## Table of Young's modulus, volume per atom and formation energy for crystals that contain magnesium

The table lists the Young's modulus, volume per atom and formation energy of 8 crystals that contain magnesium, calculated with PET-OMAD-S in UPET.

```
crystal	structure	Young's modulus (GPa)	volume per atom (Å³)	formation energy (eV/atom)
Mg3SiGe2N6	P31m	198	11.604	-0.654
Mg3CdTe4	Pm	32	33.567	-0.713
Li3MgCd4	P-4m2	54	18.392	-0.254
MgCd3SeS3	R3m	44	24.979	-0.799
Y2MgB6	R-3m	303	11.156	-0.437
Mg6SbAs3	Cm	49	22.185	-0.539
Mg2SiSnN4	I-4	183	12.249	-0.841
MgSnPb4Se2S4	Pm	66	24.906	-0.645
```

The highest Young's modulus in the table belongs to Y2MgB6 (303 GPa), the lowest to Mg3CdTe4 (32 GPa). The volume per atom and the Young's modulus broadly move in opposite directions across the table. MgSnPb4Se2S4 and Li3MgCd4 depart from this. MgSnPb4Se2S4 has the larger volume per atom (24.906 Å³ against 18.392 Å³), yet its Young's modulus is higher (66 GPa against 54 GPa). The 3 crystals that contain cadmium have a mean Young's modulus of 43 GPa, against 160 GPa for the others.